Results for crystals of three elements: density, volume per atom and formation energy

The table below lists the density, volume per atom and formation energy of 13 crystals of three elements, calculated with vdW-DF-cx in SIESTA.

| crystal | density (g/cm³) | volume per atom (Å³) | formation energy (eV/atom) |
|---|---|---|---|
| Cu5Au3Sn8 (P-3m1) | 9.5 | 20.4 | −0.042 |
| Ti3Cu4W (I4mm) | 8.8 | 13.8 | −0.026 |
| ZrTaSi2 (Pmn2_1) | 8.4 | 16.3 | −0.712 |
| AlIn5Ni2 (P2/m) | 7.6 | 19.7 | 0.145 |
| ZrHf3Se8 (C2/m) | 7.1 | 24.6 | −1.263 |
| NbCr2N3 (Immm) | 7.1 | 9.4 | −1.017 |
| LiCdBi (half-Heusler) | 6.9 | 26.4 | −0.193 |
| In4SnC2 (R3m) | 6.6 | 21.8 | 0.743 |
| MgZnSe2 (R-3m) | 5.1 | 20.0 | −0.904 |
| In3SbP2 (C222_1) | 5.0 | 29.0 | −0.115 |
| MgHgS2 (R3m) | 4.9 | 24.6 | −0.959 |
| VMoBr6 (P-31m) | 4.7 | 27.5 | −1.025 |
| Ti2I3Cl3 (Pm) | 4.0 | 30.0 | −1.622 |

Of all entries, Cu5Au3Sn8 shows the highest density and Ti2I3Cl3 the lowest, with values of 9.5 g/cm³ and 4.0 g/cm³. The table shows a tendency for the density to be lower in crystals whose volume per atom is larger. One counterexample is Cu5Au3Sn8, whose volume per atom of 20.4 Å³ is larger than that of NbCr2N3 (9.4 Å³). Its density of 9.5 g/cm³ is nevertheless higher than the 7.1 g/cm³ found for NbCr2N3. Cu5Au3Sn8 is denser than NbCr2N3 even though each of its atoms occupies more volume. The reason is the higher mean atomic mass of Cu5Au3Sn8, 116 u, against 40 u for NbCr2N3. Although the volume per atom of AlIn5Ni2 (19.7 Å³) is close to that of MgZnSe2 (20.0 Å³), their density differs clearly: 7.6 g/cm³ against 5.1 g/cm³.